Calculations with vdW-DF2, performed in VASP 6.6.1, provide the maximum atomic spin moment and maximum gap near the Fermi level of the 7 point defects in crystals that contain oxygen shown below. For the relaxation of the structures, which was done first, r2SCAN was used.

| crystal | crystal structure | defect | max. spin moment of an atom (μB) | max. gap near the Fermi level (eV) |
|---|---|---|---|---|
| KZn2BBr2O3 | R32 | Sb-doped, cell of 63 atoms | 0.279 | 2.6 |
| LuVO4 | I4_1/a | Sn-doped, cell of 24 atoms | 0.115 | 2.4 |
| AlAgO2 | R-3m | Hg-doped, cell of 28 atoms | 0.137 | 1.2 |
| LiTaO3 | R3c | Nb-doped, cell of 40 atoms | 1.027 | 2.6 |
| Ba3MoO6 | C2/m | P-doped, cell of 30 atoms | 0.321 | 0.8 |
| LaGaSe2O | Pca2_1 | Ge-doped, cell of 40 atoms | 0.157 | 1.0 |
| SiO2 | C2/c | Bi-doped, cell of 24 atoms | 0.216 | 4.1 |

Among these crystals, Nb-doped LiTaO3 shows the largest maximum atomic spin moment (1.027 μB), while Sn-doped LuVO4 shows the smallest (0.115 μB). A trend linking the maximum atomic spin moment to the maximum gap near the Fermi level cannot be discerned among these values.